The following table gives the calculated net spin moment per atom and band gap on the k-point mesh of 8 crystals of space group R-3m that contain oxygen. The calculations were carried out with r2SCAN in VASP 6.6.1. The crystal structures had been relaxed beforehand with PBE+U. A gap below 0.1 eV counts as zero. It should be borne in mind that the mean atomic mass is determined by the chemical formula alone and was not calculated.

```
crystal      mean atomic mass (u)  net moment per atom (μB)  gap on the k-point mesh (eV)
Mn3Pb2O8                       54                      0.69                          1.41
Li2Cr3NiO8                     25                      0.57                          0.00
CrNi3Ag4O8                     49                      0.38                          0.00
MnCo6O8                        36                      0.20                          1.15
Y4V3SnO14                      39                      0.14                          0.32
Li3Co3RuO8                     28                      0.13                          0.00
Ba4CrRe2O12                    61                      0.10                          0.00
KLi6VO6                        16                      0.00                          2.04
```

Averaged over the 3 crystals that contain chromium, the band gap on the k-point mesh amounts to 0.00 eV. For the rest of the table the corresponding mean is 0.98 eV. Within this set of crystals, the mean atomic mass shows no evident dependence on the band gap on the k-point mesh.